Crystals of three elements: Poisson's ratio, density, maximum zone-centre phonon frequency without LO shift and elastic constant C44

For 10 crystals of three elements, the Poisson's ratio, density, maximum zone-centre phonon frequency without LO shift and elastic constant C44 below were calculated with MACE-MPA-0 using MACE.

| crystal | structure | Poisson's ratio | density (g/cm³) | max. phonon at Γ, no LO shift (cm⁻¹) | C44 (GPa) |
|---|---|---|---|---|---|
| MoSiN2 | R-3m | 0.33 | 6.787 | 647.9 | 71.00 |
| MgSc2O4 | R3m | 0.32 | 3.394 | 584.5 | 60.52 |
| Ti2NbN3 | I4/mmm | 0.28 | 6.357 | 540.7 | 91.44 |
| Nb4VN5 | I4/mmm | 0.35 | 7.709 | 498.2 | 54.44 |
| ThGaSi | I-4m2 | 0.27 | 8.561 | 395.7 | 66.88 |
| MgCu4P2 | P4_2/mnm | 0.36 | 5.842 | 339.6 | 35.14 |
| Mg4TeSe3 | P-43m | 0.33 | 3.336 | 279.2 | 24.21 |
| CoCu2Pt | P4mm | 0.31 | 12.323 | 226.6 | 102.92 |
| Hf2MnNi | P4/mmm | 0.29 | 12.322 | 200.6 | 60.89 |
| TiMnSb2 | P-3m1 | 0.25 | 6.819 | 195.5 | 74.03 |

The Poisson's ratio mostly falls as the elastic constant C44 rises, being lower in crystals whose elastic constant C44 is higher. CoCu2Pt is an exception: its elastic constant C44 is higher than that of ThGaSi (102.92 GPa against 66.88 GPa), yet its Poisson's ratio is higher (0.31 against 0.27). Likewise, the elastic constant C44 of MoSiN2 is higher than that of Hf2MnNi (71.00 GPa against 60.89 GPa), while its Poisson's ratio is higher (0.33 against 0.29). The Poisson's ratio is highest for MgCu4P2 and lowest for TiMnSb2, at 0.36 and 0.25.